This table collects calculated values of band gaps for 13 crystals that contain bromine. The calculations used MS2 as implemented in GPAW. Before these calculations, the structures were relaxed with PBEsol. The formula alone fixes the mean atomic mass listed in the table.

| crystal | mean atomic mass (u) | band gap (eV) |
|---|---|---|
| TlBr (rock salt) | 142 | 2.067 |
| TlPbBr3 (cubic perovskite) | 130 | 1.414 |
| Au2BrCl (Amm2) | 127 | 0.000 |
| CsPbBr3 (cubic perovskite) | 116 | 1.607 |
| Ag3IBr2 (P-6m2) | 102 | 0.658 |
| KPbBr3 (cubic perovskite) | 97 | 1.596 |
| Cs2CdSnBr5Cl (Amm2) | 93 | 0.697 |
| CsZnBr3 (P6_3/mmc) | 88 | 3.704 |
| RbInBr4 (P2_1/c) | 87 | 2.430 |
| RbAlBr4 (P2_1/c) | 72 | 3.395 |
| K3IBr2 (P-6m2) | 67 | 4.234 |
| CaBr2 (Pnnm) | 67 | 5.216 |
| Ca2BrCl3 (Pm) | 44 | 5.548 |

At 5.548 eV, the band gap of Ca2BrCl3 is the largest in the table. At the other end stands Au2BrCl, with 0.000 eV. The band gap mostly falls as the mean atomic mass rises. Compare TlBr with Ag3IBr2. The mean atomic mass is 142 u for TlBr and 102 u for Ag3IBr2. The band gap, however, is 2.067 eV for TlBr and 0.658 eV for Ag3IBr2, so it is larger for TlBr. The tendency also fails for CsPbBr3 and Cs2CdSnBr5Cl. The mean atomic mass is higher for CsPbBr3 (116 u) than for Cs2CdSnBr5Cl (93 u). The band gap, by contrast, is larger for CsPbBr3 (1.607 eV) than for Cs2CdSnBr5Cl (0.697 eV).